# Computed elastic constant C33, lattice parameter a and Young's modulus for a set of crystals of space group P6_3mc that contain germanium

Listed: elastic constant C33, lattice parameter a and Young's modulus of 8 crystals of space group P6_3mc that contain germanium. All values were calculated with PET-OMat-S in UPET 0.3.1.

```json
[
  {"crystal": "MoGe2C3", "C33 (GPa)": 376.29, "a (Å)": 3.218, "Young's modulus (GPa)": 219.78},
  {"crystal": "TiGeC2", "C33 (GPa)": 289.31, "a (Å)": 3.290, "Young's modulus (GPa)": 180.43},
  {"crystal": "NbNiGe", "C33 (GPa)": 226.29, "a (Å)": 4.114, "Young's modulus (GPa)": 202.05},
  {"crystal": "ZrNiGe", "C33 (GPa)": 203.38, "a (Å)": 4.119, "Young's modulus (GPa)": 204.90},
  {"crystal": "HfNiGe", "C33 (GPa)": 201.74, "a (Å)": 4.098, "Young's modulus (GPa)": 210.94},
  {"crystal": "SiGe", "C33 (GPa)": 166.83, "a (Å)": 3.949, "Young's modulus (GPa)": 129.34},
  {"crystal": "LiYGe", "C33 (GPa)": 109.75, "a (Å)": 4.404, "Young's modulus (GPa)": 123.78},
  {"crystal": "GePb2C", "C33 (GPa)": 69.02, "a (Å)": 4.096, "Young's modulus (GPa)": 37.85}
]
```

The highest elastic constant C33 in the table is found for MoGe2C3 (376.29 GPa), the lowest for GePb2C (69.02 GPa). The Young's modulus and the elastic constant C33 tend to increase together. Against the tendency, the elastic constant C33 of HfNiGe is lower than that of TiGeC2 (201.74 GPa against 289.31 GPa), although HfNiGe has the higher Young's modulus (210.94 GPa against 180.43 GPa).